Calculated ionisation energy and electron affinity in films that contain nitrogen

The table lists ionisation energy and electron affinity for 13 films that contain nitrogen. All values were calculated with HSE06 in VASP. Before these calculations, all structures were relaxed with PBEsol.

```
crystal,crystal structure,film,ionisation energy (eV),electron affinity (eV)
CdCN2(110),I-42d,6.9 Å,6.7,2.918
Si2GeN4(010),P2_1/m,4.4 Å,6.6,4.825
GaIn2N3(11-20),P3m1,6.8 Å,6.0,4.344
Al2In2PN3(010),Cm,5.3 Å,6.0,4.096
InN(110),zinc blende,10.6 Å,5.8,4.726
AlN(110),rock salt,5.7 Å,5.4,3.460
ScInN2(11-20),P3m1,7.1 Å,5.2,2.887
Ga4SbAsN2(11-20),–,"7 Å, Sb at the surface",5.1,3.863
ScAlN2(11-20),P3m1,10.0 Å,4.9,1.735
YAl2N3(110),Cmc2_1,10.0 Å,4.4,1.519
Y2Al5In3N10(11-20),–,"8 Å, Y at the surface",4.3,1.841
YSc2AlN4(010),Cm,7.9 Å,3.8,2.439
YAlN2(11-20),R-3m,8.0 Å,3.7,1.807
```

The ionisation energy ranges from 3.7 eV for YAlN2(11-20) to 6.7 eV for CdCN2(110). In most pairs of crystals, the one with the larger electron affinity also has the higher ionisation energy. Compare InN(110) with CdCN2(110). The electron affinity of InN(110) is larger: 4.726 eV against 2.918 eV. The ionisation energy of InN(110) is lower: 5.8 eV against 6.7 eV.